The following table holds calculated values of the effective electron mass and formation energy for 9 crystals that contain iodine. The calculations were done with PBE+D3(BJ) in VASP.

```
crystal            electron mass (mₑ)  formation energy (eV/atom)
SbI3F8 (P-1)                     2.01                      -1.701
BiI3 (P-3)                       0.52                      -0.767
CdHgI2Br2 (P-4m2)                0.26                      -0.728
LaIO (P4/nmm)                    0.80                      -3.019
AgAuI2 (P3m1)                    0.17                      -0.229
LuTlPI (R3m)                     0.59                      -1.050
BaZrI2O2 (P4mm)                  0.68                      -2.470
YTaIBr7 (P1)                     1.51                      -1.440
Mg2SbI (R3m)                     0.17                      -0.487
```

A tendency can be seen for the formation energy to be lower where the effective electron mass is larger. Against this tendency, SbI3F8 has a larger effective electron mass than LaIO (2.01 mₑ against 0.80 mₑ) and still a higher formation energy (-1.701 eV/atom against -3.019 eV/atom). Likewise, YTaIBr7 does not follow the tendency when set beside BaZrI2O2. At 1.51 mₑ, its effective electron mass is larger than the 0.68 mₑ of BaZrI2O2, while its formation energy (-1.440 eV/atom) is higher than that of BaZrI2O2 (-2.470 eV/atom). The highest formation energy in the table is found for AgAuI2 (-0.229 eV/atom), and the lowest for LaIO (-3.019 eV/atom). It cannot be concluded from these calculations that all of the crystals can be made. Some of them have so far existed only on paper.